Table: formation energy, mean nearest-neighbour distance and shear modulus of crystals of four elements

Below are 15 crystals of four elements. For each one, the table gives formation energy, mean nearest-neighbour distance and shear modulus. The values come from PET-OMAD-S calculations in UPET.

| crystal | structure | formation energy (eV/atom) | mean nearest-neighbour distance (Å) | shear modulus (GPa) |
|---|---|---|---|---|
| Mg4CuBi2Sb3 | Pm | -0.05 | 2.76 | 6.5 |
| Na2Nb3TeS6 | P-62m | -1.17 | 2.52 | 19.7 |
| Na2LiInP2 | P-4m2 | -0.48 | 2.71 | 24.6 |
| ZnSnSbP | Cc | -0.08 | 2.47 | 27.2 |
| Al3Ga2Sb4As | Imm2 | -0.15 | 2.60 | 28.8 |
| Na2Mg3P2S | P4/mmm | -0.58 | 2.61 | 29.6 |
| TiAl3WSn | Fdd2 | 0.06 | 2.67 | 47.2 |
| Al3GaIn2N6 | Cm | -0.81 | 1.94 | 84.6 |
| MgZn2Si3N6 | P31m | -0.74 | 1.78 | 91.2 |
| TaMoCN | R3m | -0.59 | 2.13 | 116.1 |
| YSc3InN5 | R3m | -1.56 | 2.27 | 122.8 |
| NbWSi2Ge2 | Amm2 | -0.34 | 2.66 | 130.1 |
| Ta4NbWC6 | P3m1 | -0.53 | 2.20 | 147.9 |
| ZrSi4GeN8 | C2/m | -0.85 | 1.85 | 174.6 |
| Ti2VC2N | P-3m1 | -1.19 | 2.09 | 181.6 |

- Compare formation energy and mean nearest-neighbour distance. In most cases, the crystal with the higher formation energy also has the larger mean nearest-neighbour distance.
- MgZn2Si3N6 and YSc3InN5 are one exception. The formation energy of MgZn2Si3N6 is higher (-0.74 eV/atom against -1.56 eV/atom). But its mean nearest-neighbour distance is smaller (1.78 Å against 2.27 Å).
- Group the crystals. 3 of them contain antimony, with a mean formation energy of -0.09 eV/atom. The others give a mean of -0.73 eV/atom.
- TiAl3WSn has the highest formation energy, at 0.06 eV/atom. YSc3InN5 has the lowest, at -1.56 eV/atom.

Keep in mind that some of these crystals exist only on paper. The calculations do not show which ones can be made.